Band gap, electron affinity and ionisation energy for films that contain oxygen

The table below gives calculated band gap, electron affinity and ionisation energy for 20 films that contain oxygen, obtained with LDA as implemented in VASP. Before these calculations, all geometries had been optimised using r2SCAN.

| crystal | crystal structure | film | band gap (eV) | electron affinity (eV) | ionisation energy (eV) |
|---|---|---|---|---|---|
| Ge2SnO6(001) | C2/c | 5.3 Å | 1.2 | 6.139 | 7.4 |
| MgBi2O6(100) | P4_2/mnm | 9.7 Å | 0.6 | 7.470 | 8.0 |
| CaSO4(100) | Cmcm | 7.0 Å | 5.6 | 2.143 | 7.8 |
| SiO2(100) | rutile | 6.3 Å | 4.7 | 4.343 | 9.0 |
| BiVO4(101) | I4_1/a | 9.3 Å | 2.6 | 3.909 | 6.5 |
| HfSiO4(110) | I4_1/amd | 9.3 Å | 4.4 | 3.825 | 8.2 |
| TiO2(001) | C2/m | 12.5 Å | 2.4 | 4.829 | 7.2 |
| ThSeO(100) | P4/nmm | 10.0 Å | 1.4 | 3.207 | 4.6 |
| BSbO4(110) | I4_1/amd | 6.7 Å | 1.5 | 6.863 | 8.3 |
| HfSnO4(100) | Cmmm | 16.9 Å | 1.4 | 6.322 | 7.7 |
| ScInO3(0001) | R-3 | 19.1 Å | 2.9 | 3.619 | 6.5 |
| ScTaO4(100) | I-4m2 | 3.9 Å | 4.1 | 3.578 | 7.6 |
| Au2O3(010) | Fdd2 | 12.8 Å | 0.2 | 6.623 | 6.9 |
| YAsO4(110) | I4_1/amd | 10.0 Å | 3.5 | 4.375 | 7.9 |
| TaAlO4(110) | I4_1md | 9.2 Å | 2.9 | 5.323 | 8.2 |
| TiGeO4(100) | P-42_1m | 9.1 Å | 1.9 | 6.213 | 8.2 |
| HfO2(001) | P2_1/c | 7.9 Å | 4.1 | 3.438 | 7.5 |
| NbBiO4(110) | Cmc2_1 | 3.8 Å | 2.9 | 4.316 | 7.2 |
| YClO(100) | P4/nmm | 9.7 Å | 4.2 | 2.021 | 6.2 |
| Y2Si2O7(010) | P2_1/c | 16.2 Å | 4.1 | 2.689 | 6.7 |

Across the set, band gap ranges from 0.2 eV for Au2O3(010) to 5.6 eV for CaSO4(100). In most cases, the entries with a larger band gap are those with a smaller electron affinity. YAsO4(110) and ThSeO(100) go against this tendency. The band gap of YAsO4(110) is larger (3.5 eV compared with 1.4 eV), but its electron affinity, at 4.375 eV, is larger than the 3.207 eV of ThSeO(100). The mean band gap is 4.4 eV for the 3 crystals that contain silicon and 2.6 eV for those that do not.